Calculated work function and density of states near the Fermi level for films with (11-20) faces

The table below holds calculated values of work function and density of states near the Fermi level for 10 films with (11-20) faces. All of them come from r2SCAN runs in VASP 6.6.1. The calculations start from structures already relaxed with PBEsol.

| crystal | crystal structure | film | work function (eV) | DOS within 0.2 eV of the Fermi level (states/eV per atom) |
|---|---|---|---|---|
| CrB2(11-20) | P6/mmm | 5.9 Å | 5.51 | 0.29 |
| Hf4CN3(11-20) | R-3m | 8.0 Å | 3.33 | 0.46 |
| ZrTi2CN2(11-20) | P3m1 | 6.2 Å | 3.22 | 0.44 |
| Zr2SnC(11-20) | P6_3/mmc | 8.4 Å | 3.48 | 0.46 |
| HfAs(11-20) | P6_3/mmc | 9.4 Å | 3.93 | 0.50 |
| Y(11-20) | hcp | 9.0 Å | 3.05 | 1.87 |
| Hf2AsP(11-20) | P6_3/mmc | 3.7 Å | 4.64 | 0.45 |
| PtSn(11-20) | NiAs type | 4.1 Å | 4.84 | 0.51 |
| TaNbC2(11-20) | P-6m2 | 9.1 Å | 3.93 | 0.49 |
| Nb2CS(11-20) | P6_3/mmc | 8.2 Å | 3.97 | 0.48 |

CrB2(11-20) has the largest work function in the table, 5.51 eV, and Y(11-20) the smallest, 3.05 eV. Sorting by the work function leaves the density of states near the Fermi level without any clear pattern. Crystals that contain carbon (5 of them) reach a mean work function of 3.59 eV, against 4.39 eV for the rest.